**Calculated formation energy and density of states near the Fermi level across crystals of space group C2/m that contain rhodium**

For 10 crystals of space group C2/m that contain rhodium, we calculated formation energy and density of states near the Fermi level with PBE as implemented in GPAW, and the results are collected below. The mean atomic mass column is not a result of the calculations but follows from the formula.

| crystal | formation energy (eV/atom) | DOS within 0.2 eV of the Fermi level (states/eV per atom) | mean atomic mass (u) |
|---|---|---|---|
| Pt2RhTe6 | −0.415 | 0.249 | 139.9 |
| Al5Co2Rh3 | −0.841 | 0.363 | 56.2 |
| AlRh | −0.877 | 0.512 | 64.9 |
| Rh2Ru3 | 0.006 | 1.048 | 101.8 |
| Rh4Ru3 | 0.022 | 1.111 | 102.1 |
| RhRu | 0.044 | 1.191 | 102.0 |
| Co2Rh | 0.065 | 1.356 | 73.6 |
| Co2RhRu | 0.145 | 1.518 | 80.5 |
| CoRh | 0.070 | 1.605 | 80.9 |
| Pd2Rh | 0.077 | 2.051 | 105.2 |

The formation energy and the density of states near the Fermi level move in the same direction for most of these crystals, with a higher formation energy generally meaning a higher density of states near the Fermi level. The tendency does not hold for Pt2RhTe6 compared with AlRh. Although the formation energy of Pt2RhTe6 is higher, at −0.415 eV/atom against −0.877 eV/atom, its density of states near the Fermi level of 0.249 states/eV per atom is lower than the 0.512 states/eV per atom of AlRh.

If we split the table, the 4 crystals that contain ruthenium average 0.054 eV/atom in formation energy, the remaining ones −0.320 eV/atom. For the formation energy, the extremes are Co2RhRu (0.145 eV/atom) and AlRh (−0.877 eV/atom).